Calculated formation energy and Young's modulus across crystals that contain calcium

For 19 crystals that contain calcium, the table reports formation energy and Young's modulus. All entries come from PET-OMAD-S calculations run in UPET.

```
crystal         structure  formation energy (eV/atom)  Young's modulus (GPa)
Ca5Br8Cl2            P4/n                     -2.2113                  41.34
Sr3CaS4             Pm-3m                     -2.1917                  83.79
Sr2CaBi2            P-3m1                     -0.8800                  33.39
Ca2ZnP2            I4/mmm                     -0.8475                  43.57
CaAuSb       half-Heusler                     -0.8282                  81.14
K2Ca2SbAs            P4mm                     -0.8191                  25.76
CaMgTe4            P2_1/c                     -0.7733                  35.25
SrCaMg4Sb4           C2/m                     -0.7499                  63.73
Ca4Au2PbBi           R-3m                     -0.7437                  44.76
BaCaSb4                Pm                     -0.6979                  51.46
Ca2MgCd3Sb4            Cm                     -0.5349                  55.82
CaCuPt4              Cmmm                     -0.4713                 179.42
CaLaAg4Ge4           C2/m                     -0.4353                  91.26
CaCd2BiAs            P3m1                     -0.4319                  46.31
SrCaCu4Si4           Cmmm                     -0.4271                 146.32
CaHfCd2Sn4         P4/mmm                     -0.3014                  61.58
CaSc2Sn2             P4mm                     -0.2987                  28.61
SrCa3          Cu3Au type                      0.0114                  20.37
SrCa2                C2/c                      0.0127                  19.64
```

Among all entries, SrCa2 shows the highest formation energy (0.0127 eV/atom) and Ca5Br8Cl2 the lowest (-2.2113 eV/atom). In this set, knowing the formation energy of a crystal says little about its Young's modulus. CaCd2BiAs and SrCaCu4Si4 have nearly the same formation energy (-0.4319 eV/atom and -0.4271 eV/atom) but clearly different Young's modulus: 46.31 GPa against 146.32 GPa.